### Worked example: maximum gap near the Fermi level and maximum atomic spin moment of point defects in crystals that contain chlorine

We begin with a table of 9 point defects in crystals that contain chlorine, giving the maximum gap near the Fermi level and maximum atomic spin moment of each as calculated with r2SCAN in the program VASP.

```
crystal,crystal structure,defect,max. gap near the Fermi level (eV),max. spin moment of an atom (μB)
Rb2MnCl6,Fm-3m,"O-doped, cell of 36 atoms",0.82,3.1
Ca3AsCl3,Pm-3m,"Cl vacancy, cell of 27 atoms",1.24,0.0
LaB2ClO4,P-1,"Ge-doped, cell of 32 atoms",1.77,0.3
CsClO3,R3m,"S-doped, cell of 35 atoms",3.10,0.2
Cs2NaLaCl6,Fm-3m,"Te-doped, cell of 30 atoms",3.31,0.5
KNa4Cl5,R-3m,"Cd-doped, cell of 30 atoms",3.44,0.4
SrClF,P4/nmm,"Se-doped, cell of 24 atoms",4.17,0.5
KClO3,P2_1/m,"Te-doped, cell of 40 atoms",4.47,0.2
Li3BrCl2,Immm,"Se-doped, cell of 30 atoms",4.57,0.5
```

Of all the crystals listed, Se-doped Li3BrCl2 has the largest maximum gap near the Fermi level (4.57 eV) and O-doped Rb2MnCl6 the smallest (0.82 eV). In this table there is no clear relation between the maximum gap near the Fermi level and the maximum atomic spin moment.